Calculations with PBE+D3, performed in VASP, provide the band gap and density of 9 crystals that contain sodium, which are shown in the table. Unlike the other columns, the mean atomic mass is not calculated but is fixed by the chemical formula.

| crystal | structure | band gap (eV) | mean atomic mass (u) | density (g/cm³) |
|---|---|---|---|---|
| NaCl | rock salt | 5.1 | 29 | 2.16 |
| Na2Se | antifluorite | 2.1 | 42 | 2.71 |
| Na3IO | Pm-3m | 2.1 | 42 | 3.43 |
| Na2O | antifluorite | 2.0 | 21 | 2.45 |
| Na3BrO | Pm-3m | 1.9 | 33 | 2.87 |
| KNa2AgO2 | I4mm | 1.8 | 37 | 3.39 |
| Na2Se3 | Cmc2_1 | 0.5 | 57 | 3.91 |
| NaSb | P4/mmm | 0.0 | 72 | 4.78 |
| NaAs | P4/mmm | 0.0 | 49 | 4.17 |

As a rule, though not without exceptions, the crystals whose density is higher are those whose band gap is smaller. A case that does not fit is that of Na3IO and Na3BrO. The density is 3.43 g/cm³ for Na3IO and 2.87 g/cm³ for Na3BrO, and the band gap is 2.1 eV and 1.9 eV, so the crystal with the higher density here has the larger band gap.